## A look at effective electron mass and band gap across crystals that contain silicon

We calculated effective electron mass and band gap for 6 crystals that contain silicon with PBE, using SIESTA 5.4.2, and put the results in the table below. The structures themselves were relaxed beforehand with PBEsol. Just to be clear, the mean atomic mass comes from the formula, not from the calculations.

```
crystal     structure  electron mass (mₑ)  band gap (eV)  mean atomic mass (u)
HfSi5N8           I-4                0.82            3.4                  30.8
SnSiO4           Cmmm                0.29            2.0                  35.1
SiGeSn2O8        Immm                0.23            1.3                  38.8
LuYSi2O7           C2                0.50            4.9                  39.3
LaLuSi2O7          C2                0.56            4.8                  43.8
In8SiGeO16        P-1                0.22            1.1                  49.0
```

- LuYSi2O7 has the largest band gap here, 4.9 eV. At the other end is In8SiGeO16, with 1.1 eV.
- Roughly speaking, crystals with a larger effective electron mass tend to have a larger band gap too.
- HfSi5N8 and LuYSi2O7 don't follow the trend. The effective electron mass of HfSi5N8 is 0.82 mₑ, that of LuYSi2O7 0.50 mₑ, yet HfSi5N8 has the smaller band gap: 3.4 eV against 4.9 eV.

Measured band gaps are usually larger than those calculated with PBE.